Crystals of three elements: minimum direct gap and effective hole mass

The minimum direct gap and effective hole mass shown below were computed for 9 crystals of three elements using SCAN in VASP. All calculations start from crystal structures that were first relaxed with PBE. The mean atomic mass is not a result of the calculations but follows directly from the chemical formula.

| crystal | structure | minimum direct gap (eV) | mean atomic mass (u) | hole mass (mₑ) |
|---|---|---|---|---|
| In4AsP3 | Cm | 0.444 | 78.39 | 0.1 |
| AgAsS2 | R-3m | 1.288 | 61.73 | 0.3 |
| Ta3SbO10 | Pm | 2.043 | 58.90 | 2.3 |
| SnC2O6 | C222 | 2.621 | 26.53 | 2.5 |
| NaLiSe | half-Heusler | 3.084 | 36.30 | 0.8 |
| MgGeN2 | R-3m | 3.130 | 31.24 | 0.7 |
| CaMgH4 | P2_1/m | 3.600 | 11.40 | 1.0 |
| LiNbO3 | R3c | 3.925 | 29.57 | 1.9 |
| Li6ZnO4 | P4_2/nmc | 4.143 | 15.55 | 1.9 |

On the whole, the minimum direct gap is smaller where the mean atomic mass is higher, although the trend is not strict. An example of an exception is provided by MgGeN2 and SnC2O6. The mean atomic mass is higher for MgGeN2 (31.24 u) than for SnC2O6 (26.53 u), but the minimum direct gap is larger for MgGeN2, at 3.130 eV against 2.621 eV.